# Films that contain oxygen: calculated electron affinity, ionisation energy and minimum direct gap

I calculated the electron affinity, ionisation energy and minimum direct gap of 10 films that contain oxygen with HSE06@PBE, using GPAW 26.7.0, and collect the results in the table below. For the geometries, I used structures relaxed beforehand with a different method, PBE.

```
crystal	crystal structure	film	electron affinity (eV)	ionisation energy (eV)	minimum direct gap (eV)
LaYO3(11-20)	P3m1	3.8 Å	1.3	5.6	4.6
CsNa2BO3(100)	Pmmn	11.7 Å	1.5	5.4	3.9
SnSiO4(100)	P-42_1m	9.1 Å	5.2	8.8	3.6
Cs2HgO2(110)	I4/mmm	6.4 Å	1.2	4.7	3.5
Si2SnO6(001)	C2/c	10.2 Å	5.6	8.7	3.1
HfSnO4(100)	Cmmm	10.3 Å	5.9	8.5	2.7
MgZnO2(010)	C2/m	7.6 Å	3.8	6.2	2.5
SnO2(101)	rutile	10.8 Å	6.6	8.6	2.0
Y2Te2O(11-20)	P-6m2	8.0 Å	2.9	4.7	1.9
Rb2O(10-11)	R-3m	10.9 Å	1.3	2.9	1.6
```

The ionisation energy and the electron affinity broadly go together in this table. A higher ionisation energy usually comes with a larger electron affinity. I find a departure from this tendency in LaYO3(11-20) and Y2Te2O(11-20). The ionisation energy is 5.6 eV for LaYO3(11-20) and 4.7 eV for Y2Te2O(11-20), so it is higher for LaYO3(11-20), yet the electron affinity of LaYO3(11-20), 1.3 eV, is smaller than the 2.9 eV of Y2Te2O(11-20). A further exception is found for SnSiO4(100) and HfSnO4(100): SnSiO4(100) has the higher ionisation energy (8.8 eV against 8.5 eV), yet its electron affinity of 5.2 eV is smaller than the 5.9 eV of HfSnO4(100). I find a mean electron affinity of 5.8 eV for the 4 crystals that contain tin, and of 2.0 eV for the rest.